Here are the net spin moments per atom I calculated for 18 crystals of two elements, using r2SCAN as implemented in GPAW. Before these calculations, the structures were relaxed with rev-vdW-DF2. The mean atomic mass is listed only for reference, since it follows from the formula rather than from the calculations.

| crystal | structure | mean atomic mass (u) | net moment per atom (μB) |
|---|---|---|---|
| CoCl2 | R-3m | 43.3 | 1.000 |
| NiI2 | R-3m | 104.2 | 0.667 |
| NiBr2 | R-3m | 72.8 | 0.667 |
| MnCl3 | R-3 | 40.3 | 1.000 |
| CrCl3 | R-3 | 39.6 | 0.750 |
| VBr3 | R-3 | 72.7 | 0.500 |
| VTe2 | P6_3/mmc | 102.0 | 0.332 |
| FeCl2 | C2/m | 42.2 | 0.000 |
| CuCl2 | C2/m | 44.8 | 0.000 |
| FeCl2 | R-3m | 42.2 | 1.333 |
| CoI2 | CdI2 type | 104.2 | 0.999 |
| MnCl2 | C2/m | 41.9 | 0.000 |
| MnTe2 | Pa-3 | 103.4 | 1.133 |
| MnTe2 | CdI2 type | 103.4 | 1.040 |
| NiI2 | CdI2 type | 104.2 | 0.667 |
| NiCl2 | R-3m | 43.2 | 0.667 |
| MnTe2 | P6_3/mmc | 103.4 | 1.008 |
| MnI2 | CdI2 type | 102.9 | 1.667 |

MnCl3 and CoI2 have nearly the same net spin moment per atom, 1.000 μB and 0.999 μB, yet their mean atomic masses differ clearly, at 40.3 u and 104.2 u. I looked for a link between the net spin moment per atom and the mean atomic mass, but within this table there is none that stands out.